The table below holds the change in volume per atom and distance to the site's neighbours for 15 point defects in crystals that contain magnesium. All values are computed with rigid-ion Morse in LAMMPS.

| crystal | crystal structure | defect | change in volume (%) | mean distance to neighbours (Å) |
|---|---|---|---|---|
| Mg2GeO4 | spinel | Sn-doped, cell of 56 atoms | 1.502 | 1.9105 |
| MgO | rock salt | Zn-doped, cell of 54 atoms | −0.200 | 2.1039 |
| Mg2Zn3O5 | R3m | 16.7% Mn | 1.766 | 2.0380 |
| Mg3Zn5O8 | Amm2 | 10% Ni | 0.117 | 1.9758 |
| Mg4GeSnO8 | P3m1 | Zn-doped, cell of 28 atoms | −0.182 | 2.2499 |
| Mg2SiSnO6 | R3 | Ti-doped, cell of 40 atoms | −0.926 | 1.9529 |
| Mg2Sn3O8 | P6_3mc | Zn-doped, cell of 26 atoms | −0.320 | 2.0290 |
| Mg2SiO4 | spinel | Sn-doped, cell of 56 atoms | 2.541 | 1.9086 |
| MgZn2O3 | P6_3mc | Ni-doped, cell of 36 atoms | 0.095 | 1.9805 |
| MgSiO3 | R32 | Sn-doped, cell of 40 atoms | 3.547 | 2.0239 |
| Mg3MnO4 | C2/m | Ni-doped, cell of 48 atoms | −0.741 | 2.1206 |
| Mg3ZnGe2O8 | R-3m | Si-doped, cell of 28 atoms | −1.581 | 1.6345 |
| MgZnGe2O6 | R3 | Si-doped, cell of 40 atoms | −0.867 | 1.8425 |
| MgZnO2 | Cm | 25% Ni | 0.216 | 1.9729 |
| Mg2ZrO4 | Imma | Ti-doped, cell of 28 atoms | −2.144 | 1.9667 |

In this table I see no clear relation between the distance to the site's neighbours and the change in volume per atom. Of the crystals in the table, 3 contain silicon. Their mean change in volume per atom is 1.721 %, while the others average −0.195 %.